The formation energy, lattice parameter c and mean nearest-neighbour distance shown here for 10 crystals with the wurtzite structure come from PET-OMAD-S calculations run in UPET 0.3.1.

```
crystal  formation energy (eV/atom)  c (Å)  mean nearest-neighbour distance (Å)
LuSe                          -1.17  8.038                                 2.68
InSi                           0.48  7.641                                 2.56
LuS                           -1.49  7.273                                 2.54
SiPb                           0.46  7.204                                 2.67
HgS                           -0.19  6.777                                 2.54
LiCl                          -1.86  6.160                                 2.35
IrSi                          -0.04  6.007                                 2.29
WC                             0.52  5.900                                 2.01
HfN                           -1.53  5.690                                 2.09
CuH                            0.08  4.593                                 1.71
```

Crystals with a larger mean nearest-neighbour distance tend to have a larger lattice parameter c as well. Not every pair fits. The mean nearest-neighbour distance of SiPb is larger than that of InSi (2.67 Å against 2.56 Å), and still the lattice parameter c of SiPb is smaller (7.204 Å against 7.641 Å). The largest mean nearest-neighbour distance in the table belongs to LuSe, at 2.68 Å, and the smallest mean nearest-neighbour distance belongs to CuH, at 1.71 Å.